Crystals that contain copper compared by transverse speed of sound, formation energy, shear modulus and Poisson's ratio

We use UPET 0.3.1 to calculate, with PET-OMat-S, the transverse speed of sound, formation energy, shear modulus and Poisson's ratio of 14 crystals that contain copper. The table collects the results.

```
crystal       structure  transverse speed of sound (km/s)  formation energy (eV/atom)  shear modulus (GPa)  Poisson's ratio
VAlCoCu            P4mm                             3.114                      -0.218                 65.2             0.31
CoCu2Ru            P3m1                             2.797                       0.159                 75.8             0.30
Ga2Cu2SeS3           C2                             2.696                      -0.549                 33.5             0.30
Al4CoCu3           P3m1                             2.643                      -0.020                 38.1             0.34
Ni2Cu2Rh         I4/mmm                             2.582                       0.088                 64.4             0.34
TaCoCu             Imma                             2.527                      -0.018                 81.3             0.31
Al4NiCu2Pt         Pmm2                             2.387                      -0.504                 43.2             0.36
NiCu2Ag            P2/m                             2.292                       0.142                 49.2             0.34
Al6CuPt3Ir2        Cmmm                             2.260                      -0.818                 59.6             0.35
Cu4Hg2GeSnS8       Amm2                             2.100                      -0.292                 23.9             0.33
CdCu2PbTeS3          Cm                             1.762                      -0.270                 17.5             0.35
Cu3Bi              Pmmn                             1.699                       0.138                 29.3             0.35
NiCuAuSn           Pmm2                             1.525                      -0.030                 27.0             0.39
MnCuTe2           P-3m1                             1.296                      -0.091                 11.9             0.40
```

On the whole, the crystals with the higher Poisson's ratio have the lower transverse speed of sound. The tendency fails for Al4NiCu2Pt against Cu4Hg2GeSnS8: the Poisson's ratio of Al4NiCu2Pt is higher (0.36 versus 0.33), and still its transverse speed of sound is higher (2.387 km/s versus 2.100 km/s). The mean transverse speed of sound comes to 2.770 km/s for the 4 crystals that contain cobalt, against 2.060 km/s for the rest. The transverse speed of sound ranges from 1.296 km/s for MnCuTe2 to 3.114 km/s for VAlCoCu.